So far, 8 crystals that contain silicon have been calculated with PBE+D3 in Quantum ESPRESSO, and their band gaps are listed in the table. All structures come from an earlier relaxation with PBEsol. The column of mean atomic masses follows from each formula and needs no calculation.

| crystal | structure | band gap (eV) | mean atomic mass (u) |
|---|---|---|---|
| SiO2 | P3_121 | 5.842 | 20.0 |
| Si2GeN4 | Cc | 3.322 | 26.4 |
| Si2GeSnO8 | Pmmm | 2.344 | 31.3 |
| SiGeO4 | P-42_1m | 3.047 | 27.5 |
| Si2GeC | Pm | 0.000 | 35.2 |
| SiPbBi2 | R3m | 0.000 | 163.3 |
| SiO2 | P6_222 | 5.686 | 20.0 |
| SrSiGePbO6 | Pmmm | 0.518 | 49.2 |

- Of the crystals listed, 5 contain oxygen. Their mean band gap is 3.487 eV, while the remaining ones average 1.107 eV.
- Looking across the table, mean atomic mass tends to fall as band gap rises, although the trend is not strict.
- The trend does not hold for SrSiGePbO6 and Si2GeC. Although SrSiGePbO6 has the larger band gap (0.518 eV against 0.000 eV), its mean atomic mass is higher: 49.2 u against 35.2 u.

With PBE+D3, calculated band gaps usually come out smaller than measured values.